# Calculated Young's modulus and maximum zone-centre phonon frequency without LO shift of crystals that contain carbon

The table lists the Young's modulus and maximum zone-centre phonon frequency without LO shift of 10 crystals that contain carbon, calculated with CHGNet 0.3.0 in the chgnet package. Unlike the other columns, the mean atomic mass is fixed by the formula and was not calculated.

| crystal | structure | Young's modulus (GPa) | max. phonon at Γ, no LO shift (cm⁻¹) | mean atomic mass (u) |
|---|---|---|---|---|
| CoCO3 | R-3c | 15 | 1092 | 23.8 |
| CaCoCO2 | P4/mmm | 134 | 282 | 28.6 |
| K4ZrCO6 | Imm2 | 30 | 1367 | 29.6 |
| K4HfCO6 | Imm2 | 32 | 1353 | 36.9 |
| SrFeCO2 | P4/mmm | 127 | 457 | 37.5 |
| SrCoCO2 | P4/mmm | 147 | 226 | 38.1 |
| BaCoCO2 | P4/mmm | 148 | 403 | 48.1 |
| HfC | rock salt | 239 | 147 | 95.3 |
| TaC | rock salt | 156 | 235 | 96.5 |
| WC | WC type | 174 | 415 | 97.9 |

The Young's modulus ranges from 15 GPa for CoCO3 to 239 GPa for HfC. The Young's modulus and the mean atomic mass tend to go up and down together across the table. K4HfCO6 and CaCoCO2 run against this trend. The mean atomic mass of K4HfCO6 is higher (36.9 u versus 28.6 u), while its Young's modulus is lower (32 GPa versus 134 GPa). Going down the group for one element, as in CaCoCO2 134 GPa, SrCoCO2 147 GPa, BaCoCO2 148 GPa, the Young's modulus grows with each step.